**Crystals of space group Pm: density and effective hole mass**

I ran r2SCAN+rVV10 calculations in the unnamed code on 11 crystals of space group Pm, and the table below collects their density and effective hole mass.

```
crystal	density (g/cm³)	hole mass (mₑ)
Ge4TeSeSO	5.01	0.42
Al2Bi2Te3S3	5.88	0.47
SrPb3O4	8.87	0.98
AlGa4In3P8	4.23	0.23
Ge2Sn2TeSe2S	5.60	0.46
Ge2Sn2Se3S	5.45	0.43
Cr3WO12	4.73	2.37
Th2SeS5	5.54	1.21
GePb3Se4	7.01	0.39
Ge4TeSeS2	4.93	0.33
Ge4SeS3	4.45	1.27
```

In this table, the effective hole mass and the density show no clear relation. I find the largest effective hole mass for Cr3WO12 (2.37 mₑ) and the smallest for AlGa4In3P8 (0.23 mₑ). Averaged over the 3 crystals that contain oxygen, the effective hole mass is 1.26 mₑ, against 0.60 mₑ for the rest.